# Calculated minimum direct gap and effective hole mass of crystals of space group C2/m

The table below gives the calculated minimum direct gap and effective hole mass of 8 crystals of space group C2/m, obtained with PBE in VASP 6.6.1. All structures were relaxed with PBEsol before these calculations. Unlike the other columns, the mean atomic mass comes straight from the formula rather than from the calculations.

<table>
<tr><th>crystal</th><th>minimum direct gap (eV)</th><th>mean atomic mass (u)</th><th>hole mass (mₑ)</th></tr>
<tr><td>MgTiO3</td><td>2.89</td><td>24.0</td><td>2.2</td></tr>
<tr><td>Y2Si2O7</td><td>4.97</td><td>31.5</td><td>2.5</td></tr>
<tr><td>Sc4GaN5</td><td>1.28</td><td>32.0</td><td>0.4</td></tr>
<tr><td>Sc3Al2InN6</td><td>0.83</td><td>32.3</td><td>0.3</td></tr>
<tr><td>Sc3InN4</td><td>1.44</td><td>38.2</td><td>0.6</td></tr>
<tr><td>YSc2In2N5</td><td>1.51</td><td>47.8</td><td>0.7</td></tr>
<tr><td>K4CuAgP2</td><td>1.25</td><td>48.7</td><td>2.0</td></tr>
<tr><td>InCu7O4</td><td>0.52</td><td>52.0</td><td>1.4</td></tr>
</table>

At the top end, Y2Si2O7 reaches a minimum direct gap of 4.97 eV, and at the bottom end InCu7O4 has 0.52 eV. On the whole, the mean atomic mass is lower where the minimum direct gap is larger. Not every pair fits. YSc2In2N5 has a minimum direct gap of 1.51 eV and Sc4GaN5 one of 1.28 eV, yet the mean atomic mass of YSc2In2N5 (47.8 u) is higher than that of Sc4GaN5 (32.0 u). Splitting the table, the 3 crystals that contain oxygen give a mean minimum direct gap of 2.79 eV, the remainder 1.26 eV.